### Results for crystals that contain iridium: volume per atom, density and density of states near the Fermi level

The volume per atom, density and density of states near the Fermi level given here for 19 crystals that contain iridium were obtained by calculation, with LDA as the method and VASP as the code. While the other values are calculated, the mean atomic mass is simply obtained from the chemical formula.

```
crystal       structure  volume per atom (Å³)  density (g/cm³)  mean atomic mass (u)  DOS within 0.2 eV of the Fermi level (states/eV per atom)
Al3Ga3Au2Ir2         Pm                 16.10           11.022                 106.8                                                       0.21
NiPd2IrSi4           Pm                 13.61            8.785                  72.0                                                       0.23
PdIr3Si3Ge           Pm                 14.41           12.101                 105.0                                                       0.24
Ga3Au2Ir2Sn3         Pm                 19.00           11.743                 134.4                                                       0.28
Co2IrSi6          P-3m1                 13.21            6.685                  53.2                                                       0.33
Al6CuIr           P-6m2                 14.97            5.792                  52.2                                                       0.33
SrIrGe3            I4mm                 19.63            8.420                  99.5                                                       0.33
Mg3Ir          P6_3/mmc                 16.58            6.637                  66.3                                                       0.36
Al4Ni2AgIr       P4/mmm                 12.94            8.428                  65.7                                                       0.42
IrW              P4/mmm                 14.54           21.466                 188.0                                                       0.43
IrO2             rutile                 10.42           11.905                  74.7                                                       0.46
Ir2Si          P6_3/mmc                 13.42           17.013                 137.5                                                       0.48
Ba2IrO4          I4/mmm                 14.65            8.597                  75.8                                                       0.49
Ti2CuIr          P2_1/m                 14.05           10.387                  87.9                                                       0.89
TiIrO3              R3c                 10.29            9.300                  57.6                                                       0.90
IrS2             rutile                 17.12            8.287                  85.4                                                       0.92
Cr3Co3Ir2         P-6m2                 11.19           13.302                  89.7                                                       1.03
AgPtIr3             R3m                 14.51           20.134                 175.9                                                       1.13
IrSi          CsCl type                 13.13           13.934                 110.2                                                       1.13
```

In general, a higher mean atomic mass goes along with a higher density in these crystals, with some exceptions. The tendency does not hold for SrIrGe3 and IrO2. Here the crystal with the higher mean atomic mass is SrIrGe3 (99.5 u against 74.7 u), but the density of SrIrGe3 (8.420 g/cm³) is lower than that of IrO2 (11.905 g/cm³).

That SrIrGe3 is less dense than IrO2 while having the heavier atoms is explained entirely by the space per atom. In SrIrGe3 it is 19.63 Å³, in IrO2 it is 10.42 Å³, and density is the mean atomic mass over the volume per atom. Of the crystals in the table, IrW has the highest density, at 21.466 g/cm³, and Al6CuIr the lowest density, at 5.792 g/cm³.

Some of these crystals exist only on paper, and calculations like these cannot show whether all of them can be made.